Each row gives one of 7 films that contain platinum, with the minimum direct gap, electron affinity and ionisation energy calculated with PBE in GPAW. Structural relaxation preceded these calculations and used PBEsol.

| crystal | crystal structure | film | minimum direct gap (eV) | electron affinity (eV) | ionisation energy (eV) |
|---|---|---|---|---|---|
| PdPtSe4(010) | P2_1/c | 11.8 Å | 0.420 | 4.4 | 4.5 |
| Mg2Pt3O8(0001) | R-3m | 14.5 Å | 1.354 | 5.5 | 6.9 |
| PtSnS4(110) | Imma | 5.1 Å | 0.362 | 5.2 | 5.5 |
| Rb4PdPtC4(010) | C2/m | 10.7 Å | 0.520 | 1.4 | 1.9 |
| PtI2(110) | P2_1/c | 10.3 Å | 0.598 | 4.7 | 5.3 |
| Cs2PtC2(11-20) | P-3m1 | 11.2 Å | 1.128 | 1.2 | 2.0 |
| PtS(101) | P4_2/mmc | 12.1 Å | 0.479 | 4.9 | 5.3 |

Of the crystals listed, Mg2Pt3O8(0001) has the highest ionisation energy, at 6.9 eV, and Rb4PdPtC4(010) the lowest, at 1.9 eV. A higher ionisation energy mostly goes with a larger electron affinity. Compared with Rb4PdPtC4(010), Cs2PtC2(11-20) has the higher ionisation energy (2.0 eV against 1.9 eV) and still the smaller electron affinity (1.2 eV against 1.4 eV).